Comparing minimum direct gap, mean nearest-neighbour distance and ionisation energy across films that contain nitrogen

In this section we compare 16 films that contain nitrogen. With r2SCAN in VASP, we calculate their minimum direct gap, mean nearest-neighbour distance and ionisation energy, which the table lists.

| crystal | crystal structure | film | minimum direct gap (eV) | mean nearest-neighbour distance (Å) | ionisation energy (eV) |
|---|---|---|---|---|---|
| Si2SnN4(010) | P2_1/m | 7.6 Å | 0.314 | 1.734 | 5.766 |
| Ge2SnN4(010) | P2_1/m | 4.8 Å | 0.330 | 1.829 | 6.084 |
| Sc3AlN4(11-20) | R-3m | 7.8 Å | 0.568 | 2.076 | 3.449 |
| ScAl5N6(010) | C2/m | 13.2 Å | 1.309 | 1.970 | 4.847 |
| Al2InN3(110) | Cmc2_1 | 4.9 Å | 1.317 | 1.872 | 5.106 |
| Sc3AlInN5(010) | Imm2 | 9.0 Å | 1.336 | 2.163 | 4.085 |
| YScN2(100) | P4/nmm | 6.7 Å | 1.351 | 2.161 | 3.180 |
| AlB3P2N2(010) | Cm | 6.1 Å | 1.453 | 1.648 | 4.979 |
| Ga2AsN(100) | Pmn2_1 | 5.4 Å | 1.532 | 2.042 | 5.429 |
| NaTaN2(11-20) | R-3m | 6.2 Å | 1.870 | 2.074 | 4.029 |
| AlBPN(11-20) | P3m1 | 9.5 Å | 1.970 | 1.717 | 5.175 |
| Al2PN(11-20) | P3m1 | 5.2 Å | 2.049 | 1.958 | 5.569 |
| Al2InPN2(11-20) | P3m1 | 3.5 Å | 2.529 | 1.915 | 5.907 |
| Al2AsN(010) | Cm | 3.6 Å | 2.767 | 1.945 | 5.784 |
| Si3N4(0001) | P6_3/m | 5.9 Å | 2.781 | 1.655 | 6.355 |
| Si2N2O(010) | Cmc2_1 | 5.5 Å | 3.313 | 1.627 | 6.566 |

The mean nearest-neighbour distance ranges from 1.627 Å for Si2N2O(010) up to 2.163 Å for Sc3AlInN5(010). The ionisation energy and the mean nearest-neighbour distance mostly move in opposite directions: a higher ionisation energy usually comes with a smaller mean nearest-neighbour distance. The trend breaks for Al2InPN2(11-20) and AlB3P2N2(010). Although the ionisation energy of Al2InPN2(11-20) is higher (5.907 eV, compared with 4.979 eV for AlB3P2N2(010)), the mean nearest-neighbour distance of Al2InPN2(11-20) is larger (1.915 Å, compared with 1.648 Å).